For this exercise we took 14 crystals of space group R3m and calculated their density, mean nearest-neighbour distance and density of states near the Fermi level with PBE, using VASP 6.6.1. The results are in the table.

```
crystal      density (g/cm³)  mean nearest-neighbour distance (Å)  DOS within 0.2 eV of the Fermi level (states/eV per atom)
FeAgSeO                 7.08                                 2.34                                                       0.92
Ni2Cu4Pt               10.87                                 2.53                                                       0.67
Ta4Si3                 10.97                                 2.55                                                       0.59
MgSiSb2                 3.88                                 2.64                                                       0.35
GePbC2                  6.93                                 1.86                                                       0.32
Ge2SnC2                 6.04                                 2.14                                                       0.29
Li4Au2GePb              8.53                                 2.69                                                       0.26
Ge3N2                   5.79                                 2.14                                                       0.25
Si4Ge4PbC               4.85                                 2.32                                                       0.24
InB4Sb4As               5.73                                 2.30                                                       0.24
Cd2BiCl                 5.25                                 2.86                                                       0.22
Al3Ga2As3N2             4.31                                 2.18                                                       0.07
Al2BiP                  4.62                                 2.49                                                       0.05
Ga3BSb4                 5.43                                 2.54                                                       0.05
```

Looking down the mean nearest-neighbour distance column, we found the largest value for Cd2BiCl (2.86 Å) and the smallest for GePbC2 (1.86 Å). We looked for a trend between the mean nearest-neighbour distance and the density and did not find one in this table. The volumes we obtained with PBE were likely to be a little larger than measured ones, so the densities were likely a little too low.